## Crystals of two elements compared by densities of states near the Fermi level

Calculations with G0W0@PBEsol, run in VASP 6.6.1, provide the densities of states near the Fermi level of the 9 crystals of two elements in the table below. Before these calculations, the crystal structures were relaxed with r2SCAN. The formula alone fixes the mean atomic mass, so this column does not depend on the calculations.

```
crystal             DOS within 0.2 eV of the Fermi level (states/eV per atom)  mean atomic mass (u)
TiC (WC type)                                                           0.184                 29.94
Al3Pd2 (P-3m1)                                                          0.212                 58.76
CdPd (CsCl type)                                                        0.403                109.41
CdTe (rock salt)                                                        0.434                120.00
AlPt3 (Cu3Au type)                                                      0.541                153.06
ScSe (rock salt)                                                        0.570                 61.96
Cr2Al (I4/mmm)                                                          0.843                 43.66
GaRu (CsCl type)                                                        0.855                 85.40
Al3Co2 (P-3m1)                                                          0.857                 39.76
```

In this table, the density of states near the Fermi level and the mean atomic mass show no clear relation. Of all entries, Al3Co2 has the highest density of states near the Fermi level, at 0.857 states/eV per atom, and TiC the lowest density of states near the Fermi level, at 0.184 states/eV per atom.